Calculated minimum direct gap, electron affinity and ionisation energy for 6 sheets that contain sulfur. Method: revTPSS. Code: VASP. Crystal structures: relaxed with PBE+D3(BJ) first. The values here were calculated on those.

| crystal | form | minimum direct gap (eV) | electron affinity (eV) | ionisation energy (eV) |
|---|---|---|---|---|
| WMoS4 | single layer | 1.81 | 4.0 | 5.836 |
| Bi2Sb2Te3S3 | 2 layers | 0.56 | 4.8 | 5.301 |
| SnS2 | 2 layers | 1.84 | 5.2 | 6.795 |
| Zr2Se3S | single layer | 0.55 | 5.3 | 5.760 |
| ZrHfS4 | 2 layers | 1.08 | 5.3 | 6.411 |
| ZrSnS4 | single layer | 1.02 | 6.3 | 6.604 |

Largest value of minimum direct gap is for SnS2 (1.84 eV). Smallest is for Zr2Se3S (0.55 eV). Most crystals here follow one pattern. The higher the ionisation energy, the larger the minimum direct gap. A few break it. Compare ZrSnS4 and WMoS4. ZrSnS4 has the higher ionisation energy, 6.604 eV against 5.836 eV. But its minimum direct gap is smaller, 1.02 eV against 1.81 eV. Of these crystals, 3 contain zirconium. Their minimum direct gaps average 0.88 eV, against 1.40 eV for the others.